## Crystals that contain tantalum, computed Fermi velocity, density and formation energy

This table holds Fermi velocity, density and formation energy for 6 crystals that contain tantalum, all calculated in VASP at the PBE level.

```
crystal  structure  mean Fermi velocity (×10⁵ m/s)  density (g/cm³)  formation energy (eV/atom)
Ta2B     CdI2 type                            3.86            14.06                      -0.378
Ta2ZnGe       Pmmm                            5.10            12.60                       0.032
TaWN2        P-3m1                            5.89            15.44                      -0.562
TaNb2       I4/mmm                            4.76            11.19                      -0.007
TaNbRu2       Pmmm                            4.02            12.37                      -0.252
TaC        WC type                            3.63            13.78                      -0.231
```

The table shows formation energy falling as density rises. Crystals with a higher density mostly have a lower formation energy. The tendency does not hold for Ta2ZnGe and TaNb2. Despite a higher density (12.60 g/cm³ against 11.19 g/cm³), Ta2ZnGe has a higher formation energy, 0.032 eV/atom against -0.007 eV/atom. TaWN2 has the highest density, 15.44 g/cm³. TaNb2 has the lowest, 11.19 g/cm³.